For this exercise, the volume per atom, formation energy and basal-plane Drude plasma energy of 7 crystals of two elements were calculated with r2SCAN, using the unnamed code, and collected in the table below. The mean atomic mass in the table was not a result of the calculations but followed directly from the formula.

```
crystal,structure,volume per atom (Å³),mean atomic mass (u),formation energy (eV/atom),basal-plane Drude plasma energy (eV)
TiP,NiAs type,15.845,39,-1.28,3.575
Al2Mo,P6/mmm,14.960,50,-0.17,5.012
InAg2,R-3m,19.423,110,0.03,9.037
Cu2Ag,P4/nmm,14.024,78,0.18,8.070
Ag2Au,R-3m,17.342,138,-0.04,9.115
Zr3C2,P-3m1,15.739,60,-0.90,3.826
CaSi2,R-3m,22.413,32,-0.43,1.809
```

The basal-plane Drude plasma energy was highest for Ag2Au and lowest for CaSi2, with values of 9.115 eV and 1.809 eV. The table showed a tendency for the mean atomic mass to be higher in crystals whose basal-plane Drude plasma energy was higher. One exception was Al2Mo. Its basal-plane Drude plasma energy of 5.012 eV was higher than the 3.826 eV of Zr3C2, but its mean atomic mass of 50 u was lower than the 60 u of Zr3C2. We split the table into the 3 crystals that contain silver and the others. The mean basal-plane Drude plasma energy was 8.741 eV for the first group and 3.555 eV for the second.